For each of 7 crystals that contain silver, the table gives Fermi velocity and density of states near the Fermi level. These are r2SCAN results obtained with VASP 6.6.1. Structures: relaxed with PBE prior to these calculations.

```
crystal           mean Fermi velocity (×10⁵ m/s)  DOS within 0.2 eV of the Fermi level (states/eV per atom)
AlCuAg (Imm2)                               11.6                                                       0.21
InCuAg (P3m1)                               11.2                                                       0.26
AlAg (I4_1/amd)                             10.6                                                       0.34
AgAs2 (I4/mmm)                              10.2                                                       0.32
Al2CuAg (P4/mmm)                             9.2                                                       0.33
In2AgSn (P4/mmm)                             8.3                                                       0.40
AlNiAg (I4mm)                                7.4                                                       0.38
```

As a tendency, density of states near the Fermi level is lower in crystals whose Fermi velocity is higher. One exception: AlAg, with Fermi velocity 10.6 ×10⁵ m/s, has a density of states near the Fermi level of 0.34 states/eV per atom, while AgAs2, with Fermi velocity 10.2 ×10⁵ m/s, has 0.32 states/eV per atom. So AlAg has the higher Fermi velocity but its density of states near the Fermi level is higher. The 3 crystals that contain copper have a mean density of states near the Fermi level of 0.27 states/eV per atom, the others one of 0.36 states/eV per atom.